Results for crystals that contain chlorine: formation energy and band gap

Calculations with PBEsol in Quantum ESPRESSO were carried out for 17 crystals that contain chlorine. The table gives the resulting formation energy and band gap. The column for mean atomic mass is computed from the formula of each crystal and is independent of the method used. These results do not demonstrate that all of the crystals can be made, and some exist only as hypothetical structures.

```
crystal              formation energy (eV/atom)  mean atomic mass (u)  band gap (eV)
LaYBr3Cl3 (P3)                            -2.27                  71.7           3.48
CsLiCl2 (P4/nmm)                          -1.97                  52.7           5.17
K3BrCl2 (I4/mmm)                          -1.95                  44.7           4.68
Cs3GaCl6 (Fm-3m)                          -1.72                  68.1           3.72
Cs2Pb2BrCl5 (Cmmm)                        -1.53                  93.7           1.89
LiNbCl6 (R-3)                             -1.45                  39.1           2.09
CsSnBrCl2 (P4/mmm)                        -1.44                  80.5           0.26
La2C2BrN4Cl (Pm)                          -1.28                  47.3           3.29
RbKCu2Br3Cl3 (Cm)                         -1.06                  59.8           0.00
Tl2BrCl (Fd-3m)                           -0.93                 131.0           1.92
CsAgGe2Cl6 (P4/mmm)                       -0.89                  59.9           0.00
NaNbNCl (P-6m2)                           -0.69                  41.3           0.00
V4AsC2Cl (P-6m2)                          -0.61                  42.3           0.00
AgCl (rock salt)                          -0.42                  71.7           0.72
InBSCl4 (F-43m)                           -0.29                  42.8           0.00
Co4AsC2Cl (P-6m2)                          0.12                  46.3           0.00
Cu2NCl (C2)                                0.16                  44.1           0.00
```

There is a general tendency for the band gap to be smaller in crystals with a higher formation energy. Not every pair follows the trend, however. AgCl has a higher formation energy than RbKCu2Br3Cl3, with -0.42 eV/atom compared with -1.06 eV/atom, but its band gap of 0.72 eV is larger than the 0.00 eV of RbKCu2Br3Cl3.